The table we put together listed the minimum direct gap and mean nearest-neighbour distance of 7 crystals that contain gallium, all calculated with r2SCAN in GPAW.

```
crystal      structure  minimum direct gap (eV)  mean nearest-neighbour distance (Å)
GaAl3N4           P3m1                    3.930                                1.903
Ga3AgAs2Te2      P-4m2                    0.272                                2.555
Al2GaAs3          Imm2                    1.987                                2.459
AlGa5N6           P3m1                    2.589                                1.944
GaInN2           P-4m2                    0.659                                2.028
Ga2HgS4            I-4                    2.090                                2.336
Ga2In2SbP3        Cmm2                    0.406                                2.480
```

There was a rough trend the other way round: a larger minimum direct gap tended to come with a smaller mean nearest-neighbour distance. One exception was Al2GaAs3 against GaInN2. Al2GaAs3 had the larger minimum direct gap (1.987 eV against 0.659 eV), yet its mean nearest-neighbour distance was larger, 2.459 Å against 2.028 Å.